Using VASP 6.6.1 at the B3LYP level, we calculated the gap between filled and empty levels and maximum atomic spin moment of 7 point defects in crystals that contain sulfur. The results are tabulated below. The crystal structures were relaxed beforehand with PBEsol.

| crystal | crystal structure | defect | gap between filled and empty levels (eV) | max. spin moment of an atom (μB) |
|---|---|---|---|---|
| Zn2SeS | P3m1 | Zn vacancy (next to 3 S and 1 Se), +3% biaxial strain in the (0001) plane, cell of 35 atoms | 0.6 | 0.2 |
| CdHgS2 | P3m1 | As-doped, cell of 36 atoms | 0.7 | 0.2 |
| CsLaS2 | R-3m | La vacancy, +2% biaxial strain in the (0001) plane, cell of 27 atoms | 0.9 | 0.3 |
| MgCdSeS | P3m1 | Cu-doped, cell of 36 atoms | 1.3 | 0.4 |
| CrCuS2 | R3m | S-on-Cu antisite, +3% biaxial strain in the (0001) plane, cell of 28 atoms | 1.3 | 3.0 |
| Be4CdSe2S3 | R3m | Be-on-S antisite (site 1 of 3), cell of 40 atoms | 1.3 | 0.4 |
| Cd2TeS | P3m1 | Mn-doped, +3% biaxial strain in the (0001) plane, cell of 36 atoms | 1.5 | 4.4 |

In terms of gap between filled and empty levels, the extremes are Mn-doped Cd2TeS (1.5 eV) and the Zn vacancy in Zn2SeS (0.6 eV). The maximum atomic spin moment and the gap between filled and empty levels broadly move together: crystals with a larger maximum atomic spin moment mostly show a larger gap between filled and empty levels.